# Results for crystals of space group P6_3mc that contain tellurium: lattice parameter c and band gap

Calculated quantities: lattice parameter c and band gap. Set: 8 crystals of space group P6_3mc that contain tellurium. Method: r2SCAN+D3(BJ). Program: GPAW 26.7.0.

```
crystal	c (Å)	band gap (eV)
BiTeI	14.05	1.48
WTeSe	13.55	0.94
MoTeS	13.06	0.59
GaInTe2	17.45	0.52
HfTeSe	13.67	0.31
SnTe2	12.76	0.00
SnTeS	12.96	0.00
SnTeSe	12.04	0.00
```

On the whole, lattice parameter c follows band gap. Entries with a larger band gap mostly show a larger lattice parameter c. Compare WTeSe (band gap 0.94 eV, lattice parameter c 13.55 Å) with GaInTe2 (band gap 0.52 eV, lattice parameter c 17.45 Å). Here the crystal with the larger band gap has the smaller lattice parameter c.